These 7 crystals of three elements are listed with their mean nearest-neighbour distance and formation energy, which we calculated with SevenNet-0 in SevenNet 0.13.0. No calculation is needed for the mean atomic mass, since the formula fixes it.

| crystal | mean nearest-neighbour distance (Å) | formation energy (eV/atom) | mean atomic mass (u) |
|---|---|---|---|
| CuScO2 (R3m) | 1.9983 | -2.021 | 35.12 |
| Ge3SnTe4 (Cmmm) | 3.0227 | -0.154 | 105.88 |
| NiPtSi2 (Pmc2_1) | 2.3504 | -0.603 | 77.49 |
| CdTiO3 (cubic perovskite) | 2.1030 | -2.113 | 41.65 |
| Hf2In2O7 (C2/m) | 2.0052 | -2.567 | 63.51 |
| Ag2PbO2 (C2/c) | 2.1511 | -0.567 | 90.99 |
| CaPd2As2 (I4/mmm) | 2.6836 | -0.749 | 80.55 |

The highest formation energy belongs to Ge3SnTe4, at -0.154 eV/atom, and the lowest formation energy to Hf2In2O7, at -2.567 eV/atom. A higher formation energy usually comes with a higher mean atomic mass here, with some exceptions. Compare CuScO2 and Hf2In2O7. The formation energy of CuScO2 is higher (-2.021 eV/atom against -2.567 eV/atom), but its mean atomic mass is lower (35.12 u against 63.51 u). The mean formation energy is -1.817 eV/atom for the 4 crystals that contain oxygen and -0.502 eV/atom for all the others.